# Shear modulus, Debye temperature and elastic constant C13 across a set of crystals that contain nitrogen

The table lists shear modulus, Debye temperature and elastic constant C13 for 8 crystals that contain nitrogen, all calculated with SevenNet-0 in SevenNet 0.13.0.

```
crystal   structure  shear modulus (GPa)  elastic Debye temperature (K)  C13 (GPa)
ZrWN2         P-3m1                91.83                            428        269
HfCdN2         P3m1                48.44                            314         85
ZrHfTaN3       P3m1                77.93                            382        266
Ge2SnN4         R3m                85.73                            530        101
BeGeN2        I-42d               115.95                            766        153
VMo7N8         P3m1               128.50                            598        247
Nb2Cr2CN       P4mm                72.37                            458        191
TaNb5N6       P-6m2                87.54                            466        261
```

- At the top of the range, BeGeN2 reaches a Debye temperature of 766 K. At the bottom stands HfCdN2 with 314 K.
- As a rule, a higher Debye temperature goes with a higher shear modulus in this table.
- Ge2SnN4 runs against this: its Debye temperature is higher than that of ZrWN2 (530 K against 428 K), yet its shear modulus, 85.73 GPa, is lower than the 91.83 GPa of ZrWN2.